### Surface energy, electron affinity and ionisation energy of films that contain sulfur

For 16 films that contain sulfur, the surface energy, electron affinity and ionisation energy were calculated with PBEsol. The calculations were run in VASP 6.6.1, and the results are collected in the table.

| crystal | crystal structure | film | surface energy (J/m²) | electron affinity (eV) | ionisation energy (eV) |
|---|---|---|---|---|---|
| Cs2LiVS4(100) | Fddd | 7.3 Å | 0.8 | 3.84 | 3.9 |
| LiNbS2(11-20) | P6_3/mmc | 8.3 Å | 1.7 | 4.05 | 4.1 |
| RbFeS2(001) | C2/c | 9.5 Å | 0.6 | 4.40 | 4.5 |
| MgPb3S4(10-10) | R-3m | 5.8 Å | 0.5 | 4.62 | 4.7 |
| Sn2TeS(010) | Cm | 4.3 Å | 0.2 | 3.69 | 4.8 |
| CaS(001) | rock salt | 11.3 Å | 0.5 | 2.56 | 4.9 |
| Sb2AsS2(110) | C2/m | 11.0 Å | 0.6 | 4.79 | 5.1 |
| CdPbTeS(11-20) | R3m | 4.2 Å | 0.2 | 3.52 | 5.1 |
| SnS(010) | Pnma | 8.0 Å | 0.4 | 4.06 | 5.1 |
| Au2S3(010) | Fdd2 | 7.1 Å | 0.5 | 4.85 | 5.3 |
| BaAg2SnS4(010) | I222 | 10.7 Å | 0.3 | 4.16 | 5.3 |
| Ca2ZrSnS6(010) | P2_1/c | 3.5 Å | 0.8 | 4.43 | 5.4 |
| InAgS2(11-20) | P3m1 | 6.1 Å | 0.3 | 4.60 | 5.5 |
| TaAgS3(001) | Pnma | 12.3 Å | 0.2 | 5.30 | 5.7 |
| Zn4CdSe4S(100) | Imm2 | 6.0 Å | 0.4 | 3.83 | 5.7 |
| Zn3BeSeS3(11-20) | P3m1 | 7.5 Å | 0.4 | 3.28 | 6.0 |

The ionisation energy cannot be told from the electron affinity here, since no clear relation between the two is found. Among the listed crystals, the electron affinity is largest for TaAgS3(001), at 5.30 eV, and smallest for CaS(001), at 2.56 eV. The mean electron affinity is 4.69 eV for the 3 crystals that contain silver and 3.99 eV for all others. A nearly equal electron affinity (4.05 eV and 4.06 eV) does not imply a similar ionisation energy, as is seen for LiNbS2(11-20) and SnS(010), with 4.1 eV and 5.1 eV.